I ran LDA calculations in GPAW 26.7.0 for 6 crystals that contain thallium, and the table gives the minimum direct gaps that came out of them. The geometries were fixed in advance by a relaxation with r2SCAN, and these calculations used them as they were. I did not calculate the mean atomic mass. It comes directly from the chemical formula.

<table>
<tr><th>crystal</th><th>structure</th><th>mean atomic mass (u)</th><th>minimum direct gap (eV)</th></tr>
<tr><td>TlAgI2</td><td>I4/mcm</td><td>142</td><td>1.364</td></tr>
<tr><td>TaTl3S4</td><td>I-43m</td><td>115</td><td>2.467</td></tr>
<tr><td>Tl3AsSe3</td><td>R3m</td><td>132</td><td>0.636</td></tr>
<tr><td>YTlS2</td><td>R-3m</td><td>89</td><td>2.297</td></tr>
<tr><td>CsScTl2F6</td><td>I4/m</td><td>70</td><td>4.014</td></tr>
<tr><td>TaTl3Se4</td><td>I-43m</td><td>139</td><td>2.117</td></tr>
</table>

As a tendency, the minimum direct gap falls as the mean atomic mass rises in this table. TlAgI2 and Tl3AsSe3 go against this: with 142 u against 132 u, TlAgI2 has the higher mean atomic mass, while its minimum direct gap (1.364 eV) is larger than that of Tl3AsSe3 (0.636 eV). The minimum direct gap ranges from 0.636 eV for Tl3AsSe3 to 4.014 eV for CsScTl2F6.